On the elastic constant C11 and lattice parameter a of crystals of space group P-3m1

Calculations with CP2K at the LDA level furnish the elastic constant C11 and lattice parameter a of the 12 crystals of space group P-3m1 collected in the following table.

```
crystal	C11 (GPa)	a (Å)
Y2Se3	85	4.39
GeBi2Sb2Te7	90	4.29
SbTe	90	4.29
SnPb2Te2S	96	4.34
In2Se2S	99	3.87
Pb6SeS5	109	4.13
Ga2SeS	113	3.63
ZrTiSe4	117	3.58
In2S3	124	3.76
GeSeS	135	3.46
SiGe	173	3.86
Al2CdSnO6	273	3.18
```

At 273 GPa, the elastic constant C11 of Al2CdSnO6 is the highest in the table, whereas that of Y2Se3, at 85 GPa, is the lowest. There is a general tendency for the elastic constant C11 to be lower in those crystals whose lattice parameter a is larger. The tendency does not hold for SiGe and ZrTiSe4. Although the lattice parameter a of SiGe is larger (3.86 Å as against 3.58 Å), its elastic constant C11 of 173 GPa is higher than the 117 GPa of ZrTiSe4.